Values of Fermi velocity and density of states near the Fermi level were computed with rev-vdW-DF2 in Quantum ESPRESSO 7.5 for 6 crystals of space group P6_3/mmc. They are listed below. Before the calculations, the structures were relaxed using PBEsol.

| crystal | mean Fermi velocity (×10⁵ m/s) | DOS within 0.2 eV of the Fermi level (states/eV per atom) |
|---|---|---|
| Ag | 13.74 | 0.27 |
| Au | 13.25 | 0.29 |
| Al | 13.04 | 0.41 |
| In | 13.04 | 0.41 |
| Ge | 12.29 | 0.44 |
| Pd | 2.38 | 2.15 |

With 2.15 states/eV per atom, Pd has the highest density of states near the Fermi level in the table, while Ag has the lowest, 0.27 states/eV per atom.